Crystals of space group Pna2_1: volume per atom and Poisson's ratio

The table lists volume per atom and Poisson's ratio for 7 crystals of space group Pna2_1, calculated with MACE-MPA-0 in MACE 0.3.16.

\begin{tabular}{lrr}
\hline
crystal & volume per atom (Å³) & Poisson's ratio \\
\hline
ZnHgSe2 & 27.0 & 0.335 \\
MgSiAs2 & 24.3 & 0.340 \\
ZnP2 & 20.0 & 0.310 \\
WMoC & 12.6 & 0.332 \\
ScInO3 & 12.2 & 0.303 \\
CrInO3 & 11.1 & 0.307 \\
TiZnO3 & 10.4 & 0.296 \\
\hline
\end{tabular}

Where the volume per atom is larger, the Poisson's ratio is mostly higher as well. ZnHgSe2 departs from this. Its volume per atom is larger than that of MgSiAs2 (27.0 Å³ against 24.3 Å³), yet its Poisson's ratio is lower (0.335 against 0.340). The 3 crystals that contain oxygen have a mean Poisson's ratio of 0.302, the others one of 0.329.